Calculated values for crystals of space group R-3, density and mean nearest-neighbour distance

The following table gives calculated density and mean nearest-neighbour distance for 8 crystals of space group R-3. The calculations used PET-OMAD-S and were carried out in UPET. The mean atomic mass follows from the formula, so it does not depend on the method used.

| crystal | density (g/cm³) | mean atomic mass (u) | mean nearest-neighbour distance (Å) |
|---|---|---|---|
| CuAu5Sn6 | 11.162 | 146.72 | 2.7332 |
| Li6InAuS4 | 3.719 | 40.14 | 2.3790 |
| TiAlBi2O6 | 8.560 | 58.88 | 2.0244 |
| CdPtF6 | 6.263 | 52.68 | 1.9804 |
| LiTaF6 | 4.132 | 37.73 | 1.9238 |
| Li8WO6 | 4.397 | 22.36 | 1.9129 |
| AlInF6 | 4.110 | 31.97 | 1.8482 |
| Li2TaPO6 | 5.984 | 32.18 | 1.7912 |

The largest mean nearest-neighbour distance in the table belongs to CuAu5Sn6, and the smallest mean nearest-neighbour distance belongs to Li2TaPO6. The table shows a positive tendency between mean atomic mass and mean nearest-neighbour distance. A higher mean atomic mass mostly comes with a larger mean nearest-neighbour distance. When Li2TaPO6 and Li8WO6 are compared, the tendency is reversed: Li2TaPO6 has the higher mean atomic mass, 32.18 u against 22.36 u, yet its mean nearest-neighbour distance is smaller, 1.7912 Å against 1.9129 Å.